Band gaps of crystals that contain phosphorus

We calculated the band gaps of 17 crystals that contain phosphorus with revPBE, using ABINIT 10.8.3. The table collects the results. Before these calculations, the structures had been relaxed with PBEsol. The column with the mean atomic mass needs no calculation. The formula fixes it.

| crystal | structure | mean atomic mass (u) | band gap (eV) |
|---|---|---|---|
| Al2AsP | F-43m | 40.0 | 1.47 |
| B6P | R-3m | 13.7 | 2.49 |
| In2AsP | P-4m2 | 83.9 | 0.22 |
| GaP | zinc blende | 50.3 | 1.67 |
| MoP | WC type | 63.5 | 0.00 |
| TaNbP2 | Pc | 84.0 | 0.00 |
| AlGaInP3 | P3m1 | 50.7 | 1.21 |
| WP | WC type | 107.4 | 0.00 |
| Al3AsP2 | Imm2 | 36.3 | 1.51 |
| AlGa5P6 | P3m1 | 46.8 | 1.65 |
| Al2AsP | R3m | 40.0 | 1.43 |
| TaP | WC type | 106.0 | 0.00 |
| Al8Sb4AsP3 | R3m | 54.4 | 0.47 |
| NbP | WC type | 61.9 | 0.00 |
| AlGaAuP3 | P3m1 | 64.4 | 0.00 |
| Ga3In3Sb2P4 | P3m1 | 76.8 | 0.00 |
| BaNi2P2O8 | R-3 | 34.2 | 1.69 |

Crystals with a higher mean atomic mass mostly have a smaller band gap. NbP and In2AsP are one counterexample. The mean atomic mass of In2AsP (83.9 u) is higher than that of NbP (61.9 u), but the band gap of In2AsP (0.22 eV) is larger than that of NbP (0.00 eV). With revPBE, calculated band gaps usually come out smaller than measured. These results say nothing about whether every crystal here can actually be made. Some exist only on paper.